Calculated surface energy, mean nearest-neighbour distance and electron affinity of films that contain tin

The values below are calculated with PBE in VASP 6.6.1 and cover the surface energy, mean nearest-neighbour distance and electron affinity of 12 films that contain tin.

| crystal | crystal structure | film | surface energy (J/m²) | mean nearest-neighbour distance (Å) | electron affinity (eV) |
|---|---|---|---|---|---|
| Sn4PbSe5(100) | I4/mmm | 8.6 Å | 0.19 | 2.819 | 3.743 |
| Sn3Te2Se(11-20) | P-3m1 | 8.9 Å | 0.20 | 2.900 | 3.937 |
| BaAg2SnSe4(001) | I222 | 12.9 Å | 0.20 | 2.667 | 4.213 |
| CdSnP2(11-20) | R3m | 8.5 Å | 0.44 | 2.504 | 4.563 |
| Mg2Sn(111) | antifluorite | 3.9 Å | 0.50 | 2.887 | 3.405 |
| SrSnO3(001) | Pnma | 5.8 Å | 0.91 | 2.096 | 3.325 |
| SnSiO4(110) | I4_1/amd | 4.6 Å | 0.94 | 1.750 | 6.154 |
| GeSnO4(010) | Cmmm | 10.0 Å | 1.00 | 1.957 | 6.325 |
| LuAuSn(110) | half-Heusler | 4.7 Å | 1.06 | 2.793 | 3.562 |
| Si3SnC4(11-20) | R3m | 8.1 Å | 2.10 | 1.880 | 4.869 |
| SiSnC2(110) | I-42d | 10.1 Å | 2.27 | 1.937 | 4.583 |
| Si2SnC3(100) | Imm2 | 8.1 Å | 2.31 | 1.893 | 4.846 |

Of all crystals listed, GeSnO4(010) shows the largest electron affinity, at 6.325 eV, while SrSnO3(001) shows the smallest, at 3.325 eV. Crystals with a larger electron affinity tend to have a smaller mean nearest-neighbour distance, although the trend is not strict. The tendency does not hold for Sn3Te2Se(11-20) and SrSnO3(001). With an electron affinity of 3.937 eV, Sn3Te2Se(11-20) exceeds SrSnO3(001) (3.325 eV) in this respect, but its mean nearest-neighbour distance of 2.900 Å is larger than that of SrSnO3(001), which is 2.096 Å. For the 3 crystals that contain oxygen, we find a mean electron affinity of 5.268 eV. The remaining crystals average 4.191 eV. Close agreement in electron affinity, 4.563 eV for CdSnP2(11-20) and 4.583 eV for SiSnC2(110), comes with a clear difference in mean nearest-neighbour distance, 2.504 Å and 1.937 Å.